For each of 15 films that contain copper, the table lists the work function and surface energy. These are computed values, obtained with PBEsol as implemented in VASP 6.6.1.

\begin{tabular}{lrrrr}
\hline
crystal & crystal structure & film & work function (eV) & surface energy (J/m²) \\
\hline
Ti2Cu(001) & I4/mmm & 5.3 Å & 4.098 & 2.8 \\
InCu3O2(100) & P2 & 13.6 Å & 4.109 & 0.5 \\
TiAl3Cu(11-20) & P3m1 & 8.3 Å & 4.163 & 1.5 \\
TiCu(001) & P4/nmm & 11.7 Å & 4.263 & 2.7 \\
Mg3Cu5(010) & Amm2 & 17.9 Å & 4.280 & 1.5 \\
AlNiCu2(11-20) & R-3m & 5.2 Å & 4.314 & 1.7 \\
CuAg2Sn(100) & P2\_1/m & 14.6 Å & 4.401 & 0.8 \\
NiCu2Ag(010) & P2\_1/m & 7.9 Å & 4.448 & 1.6 \\
Cu2AuSn(010) & Cmcm & 9.6 Å & 4.599 & 0.9 \\
Al5NiCuPt2(11-20) & P3m1 & 6.1 Å & 4.640 & 1.5 \\
Mn2AlCu(110) & Pmmm & 8.6 Å & 4.646 & 1.9 \\
Al2CoCu(100) & Pmn2\_1 & 8.3 Å & 4.663 & 1.6 \\
CoCu3(001) & Cmcm & 7.0 Å & 4.690 & 2.1 \\
Co2Cu(001) & P2/m & 12.1 Å & 5.040 & 2.0 \\
ZnCuTe2(11-20) & P3m1 & 8.3 Å & 5.240 & 0.4 \\
\hline
\end{tabular}

- The surface energy ranges from 0.4 J/m² for ZnCuTe2(11-20) to 2.8 J/m² for Ti2Cu(001).
- Sorting the crystals by surface energy does not bring the work function into any recognisable order.
- Averaged over the 3 crystals that contain titanium, the surface energy is 2.3 J/m². The remaining crystals give a mean of 1.4 J/m².